## Change in volume per atom and maximum atomic spin moment of point defects in crystals that contain strontium

The table below lists the change in volume per atom and maximum atomic spin moment of 7 point defects in crystals that contain strontium, calculated with PBE in VASP 6.6.1.

```
crystal    crystal structure                      defect  change in volume (%)  max. spin moment of an atom (μB)
SrTiO3                  P4mm  Bi-doped, cell of 30 atoms                 6.616                               0.2
Sr4Se3S                 R-3m  Bi-doped, cell of 32 atoms                 2.757                               0.3
SrTi2PbO6               P4mm                    12.5% Bi                10.252                               0.2
K5Sr2As3              I4/mmm  Sn-doped, cell of 30 atoms                 3.227                               0.2
SrFe4Sb12               Im-3                    12.5% Ru                 0.864                               0.7
Sr                       fcc                    6.25% La                −2.012                               0.3
SrCl2               fluorite   S-doped, cell of 24 atoms                 0.319                               0.4
```

- The largest change in volume per atom in the table was found for SrTi2PbO6 with 12.5% Bi, at 10.252 %. The smallest change in volume per atom was that of Sr with 6.25% La, at −2.012 %.
- There was a general trend in the table for the change in volume per atom to be smaller when the maximum atomic spin moment was larger.
- SrFe4Sb12 with 12.5% Ru and Sr with 6.25% La went against the tendency. The maximum atomic spin moment was larger for SrFe4Sb12 with 12.5% Ru (0.7 μB) than for Sr with 6.25% La (0.3 μB), while the change in volume per atom of SrFe4Sb12 with 12.5% Ru (0.864 %) was larger than that of Sr with 6.25% La (−2.012 %).